For 6 sheets that contain oxygen, the work function, net spin moment per atom, band gap and mean nearest-neighbour distance given here were calculated with PBE+D3(BJ), using VASP 6.6.1.

| crystal | form | work function (eV) | net moment per atom (μB) | band gap (eV) | mean nearest-neighbour distance (Å) |
|---|---|---|---|---|---|
| VClO | 2 layers | 5.2 | 0.667 | 0.0 | 2.082 |
| CrCo3O8 | single layer | 7.5 | 0.266 | 0.0 | 1.878 |
| FeCoO4 | single layer | 7.5 | 0.500 | 0.0 | 1.876 |
| CoO2 | turned 180°, O over O | 7.7 | 0.327 | 0.0 | 1.871 |
| V2CO2 | 2 layers | 5.3 | 0.148 | 0.0 | 1.818 |
| VOF | 2 layers | 5.5 | 0.667 | 0.0 | 1.965 |

- VClO shows the largest mean nearest-neighbour distance in the table (2.082 Å), while the smallest belongs to V2CO2 (1.818 Å).
- As a rule, though with some exceptions, the crystals with the larger net spin moments per atom also have the larger mean nearest-neighbour distances.
- FeCoO4 goes against this trend. Its net spin moment per atom is larger than that of CrCo3O8, 0.500 μB against 0.266 μB. Yet its mean nearest-neighbour distance is smaller, 1.876 Å against 1.878 Å.